The data set contains 11 point defects in crystals that contain silicon. For each, the defect formation energy, maximum shift of a host atom and outward shift of the neighbours were calculated with PET-OMAD-S, using UPET 0.3.1.

```
crystal     crystal structure                                                                                defect  defect formation energy (eV)  max. shift of a host atom (Å)  mean outward shift of neighbours (Å)
Si9Ge                      Cm                                            Si vacancy (site 9 of 9), cell of 29 atoms                           2.9                          0.745                                 −0.42
WSiC2                    P3m1  C vacancy (next to 4 Si), −0.5% biaxial strain in the (0001) plane, cell of 31 atoms                           1.8                          0.657                                  0.23
TiSiC2                   P3m1                                      C-on-Si antisite (site 2 of 2), cell of 32 atoms                           4.3                          0.319                                 −0.22
PtIrSi2                P2_1/m                                                   Si-on-Ir antisite, cell of 32 atoms                           2.2                          0.253                                 −0.01
LaPt3Si                  P4mm                                                          Si vacancy, cell of 29 atoms                           2.7                          0.120                                 −0.09
SiP2                     Pa-3                                                          Si vacancy, cell of 23 atoms                           2.8                          0.117                                 −0.11
Zr2HfTiSi4                 Pm                                            Si vacancy (site 1 of 4), cell of 31 atoms                           2.4                          0.092                                 −0.02
CaSi2                    R-3m                                                          Ca vacancy, cell of 23 atoms                           1.2                          0.087                                 −0.02
HfTiSi4                  F222                                           Si vacancy (10-fold site), cell of 35 atoms                           2.4                          0.068                                  0.00
Si3GeSn2                 P3m1                                                   Si-on-Ge antisite, cell of 24 atoms                           0.1                          0.038                                 −0.03
ZrCuSiP                P4/nmm                                                    P-on-Si antisite, cell of 32 atoms                          −0.5                          0.026                                  0.00
```

Crystals with a larger outward shift of the neighbours tend to have a lower defect formation energy, although the relation is not strict. One case that departs from this is the Si vacancy in HfTiSi4, whose outward shift of the neighbours of 0.00 Å exceeds the −0.03 Å of the Si-on-Ge antisite in Si3GeSn2, while its defect formation energy of 2.4 eV is higher than the 0.1 eV of the Si-on-Ge antisite in Si3GeSn2. The outward shift of the neighbours ranges from −0.42 Å for the Si vacancy in Si9Ge to 0.23 Å for the C vacancy in WSiC2.

All defects in this set are neutral. Their energies refer to exchange of atoms with the pure elements.